For 11 crystals of space group Imm2 that contain lead, the mean nearest-neighbour distance, band gap and density were calculated with PBEsol in the unnamed code. The values are given below. Unlike the other columns, the mean atomic mass is fixed by the formula.

```
crystal     mean nearest-neighbour distance (Å)  band gap (eV)  density (g/cm³)  mean atomic mass (u)
GeSnPb2C2                                 2.298            0.0             8.16                 105.0
SrHf2PbO6                                 2.167            3.4             9.10                  74.8
ZrSi3Ge5Pb                                2.467            0.0             5.08                  74.6
SiGeSnPbO8                                1.871            0.5             7.12                  46.2
CaHf2PbO6                                 2.144            3.3             8.78                  70.0
CdWPb2O6                                  2.033            2.7             9.11                  80.7
Si2SnPbC2                                 2.079            0.0             6.26                  67.7
BaSrPb2O6                                 2.248            0.4             8.01                  73.5
ZnHgPbTe3                                 2.785            0.4             6.66                 142.7
SnPb2C3                                   2.212            0.0             9.01                  94.9
BaHf2PbO6                                 2.160            3.6             9.27                  79.8
```

- In the series CaHf2PbO6 3.3 eV, SrHf2PbO6 3.4 eV, BaHf2PbO6 3.6 eV, one element is replaced by the next one down its group, and the band gap rises at each step.
- A tendency is seen for the band gap to be larger in crystals whose density is higher.
- An exception is SnPb2C3: its density is higher than that of SiGeSnPbO8 (9.01 g/cm³ against 7.12 g/cm³), yet its band gap is smaller (0.0 eV against 0.5 eV).
- Split by whether they contain hafnium, the crystals give mean band gaps of 3.4 eV (3 crystals) and 0.5 eV (the rest).
- The density of SrHf2PbO6 (9.10 g/cm³) is close to that of SnPb2C3 (9.01 g/cm³). Their band gaps, 3.4 eV and 0.0 eV, differ clearly.

Band gaps calculated with PBEsol are usually smaller than measured ones.